Minimum direct gap, mean nearest-neighbour distance and effective hole mass across crystals of space group R-3m

This covers 7 crystals of space group R-3m. For each one the table gives minimum direct gap, mean nearest-neighbour distance and effective hole mass, calculated with r2SCAN in VASP 6.6.1.

| crystal | minimum direct gap (eV) | mean nearest-neighbour distance (Å) | hole mass (mₑ) |
|---|---|---|---|
| SrMgTe2 | 2.723 | 3.1028 | 0.34 |
| LiHF2 | 9.450 | 1.3512 | 3.76 |
| CuRhO2 | 1.438 | 1.8873 | 2.17 |
| CsPt2S3 | 1.485 | 2.5572 | 1.34 |
| AlCuS2 | 2.316 | 2.2016 | 0.74 |
| Ga4Br7 | 2.446 | 2.5660 | 2.47 |
| CsLaSe2 | 2.833 | 3.1984 | 0.69 |

Mean nearest-neighbour distance and effective hole mass tend to go opposite ways. Where the mean nearest-neighbour distance is larger, the effective hole mass is usually smaller. Compare Ga4Br7 with AlCuS2. Ga4Br7 has a larger mean nearest-neighbour distance (2.5660 Å against 2.2016 Å). Its effective hole mass, though, is larger: 2.47 mₑ against 0.74 mₑ. CsLaSe2 has the largest mean nearest-neighbour distance, at 3.1984 Å. LiHF2 has the smallest, at 1.3512 Å.